Volume per atom and formation energy of crystals of space group P2/m

The table below gives calculated values of the volume per atom and formation energy for 8 crystals of space group P2/m. All calculations used PW91 as implemented in SIESTA 5.4.2.

| crystal | volume per atom (Å³) | formation energy (eV/atom) |
|---|---|---|
| ReW6Mo | 16.0 | 0.02 |
| TaW5 | 16.5 | -0.06 |
| TaMo5 | 16.2 | -0.07 |
| Ni3AuSn4 | 19.1 | -0.12 |
| Al3Cu2Ru5 | 13.4 | -0.20 |
| HfTa2NbN4 | 11.1 | -1.36 |
| ScInCu2O4 | 13.8 | -1.77 |
| Hf2TiN3 | 11.2 | -1.95 |

The volume per atom ranges from 11.1 Å³ for HfTa2NbN4 to 19.1 Å³ for Ni3AuSn4. With few exceptions, the volume per atom is larger where the formation energy is higher. One departure from this trend involves ReW6Mo and Ni3AuSn4: although the formation energy of ReW6Mo is higher (0.02 eV/atom versus -0.12 eV/atom), its volume per atom, 16.0 Å³, is smaller than that of Ni3AuSn4, 19.1 Å³. PW91 usually gives volumes slightly larger than measured, and therefore densities slightly too low.